The table below lists work function and density of states near the Fermi level for 9 films with (010) faces, all calculated with PBE in Quantum ESPRESSO 7.5. The structures used here were relaxed with PBEsol first.

```
crystal        crystal structure                     film  work function (eV)  DOS within 0.2 eV of the Fermi level (states/eV per atom)
HfTiSi2(010)              Pmn2_1                   19.9 Å                2.87                                                        0.4
NiPtGe2(010)              P2_1/m                    3.6 Å                4.84                                                        0.5
Ni2SiGe(010)              P2_1/m                    3.4 Å                4.55                                                        0.6
TiSi2(010)                  Fddd                    6.1 Å                4.68                                                        0.6
Nb2AsP(010)                 Imm2                    6.8 Å                4.60                                                        0.6
RhIrO4(010)                 Cmmm                   12.7 Å                6.14                                                        0.6
Ti2Al3Ir(010)                  –  12 Å, Ir at the surface                4.10                                                        0.7
ZrNi(010)                      –  15 Å, Zr at the surface                3.58                                                        0.9
TiNbMo2(010)                Imm2                    6.6 Å                4.53                                                        1.3
```

The density of states near the Fermi level of TiNbMo2(010) is highest in the table at 1.3 states/eV per atom, while that of HfTiSi2(010) is lowest at 0.4 states/eV per atom. In this table, work function and density of states near the Fermi level don't show any clear relation. For Ni2SiGe(010) and TiNbMo2(010) the work function is close, 4.55 eV against 4.53 eV. The density of states near the Fermi level is not: 0.6 states/eV per atom against 1.3 states/eV per atom. Splitting the table: the 3 crystals that contain silicon average 0.5 states/eV per atom in density of states near the Fermi level, the rest 0.8 states/eV per atom.